Overview of band gaps for crystals of space group I-4 that contain phosphorus

Below are 11 crystals of space group I-4 that contain phosphorus with their band gaps, as calculated in GPAW with HSE06@PBE. Before these calculations, all structures were relaxed with PBEsol. The mean atomic mass in the table comes straight from the formula, not from the calculations.

```
crystal     mean atomic mass (u)  band gap (eV)
BPSe4                      59.61            1.7
Al4GaAs4P                  50.83            2.1
MgCdGe2P4                  50.73            2.1
LaPS4                      49.69            2.4
Al2Ga5InP8                 47.82            2.3
Al5BiP4                    46.78            1.9
Al5As4P                    46.56            2.1
YPS4                       41.35            2.5
Al4GaP5                    33.25            2.3
LiZnPO4                    23.90            6.2
Al4AsP3O16                 22.16            7.0
```

On the whole, the band gap and the mean atomic mass move in opposite directions: a larger band gap tends to come with a lower mean atomic mass. LaPS4 and Al5As4P do not follow this. The band gap of LaPS4 is larger (2.4 eV versus 2.1 eV), but its mean atomic mass of 49.69 u is higher than the 46.56 u of Al5As4P. The band gap ranges from 1.7 eV for BPSe4 up to 7.0 eV for Al4AsP3O16.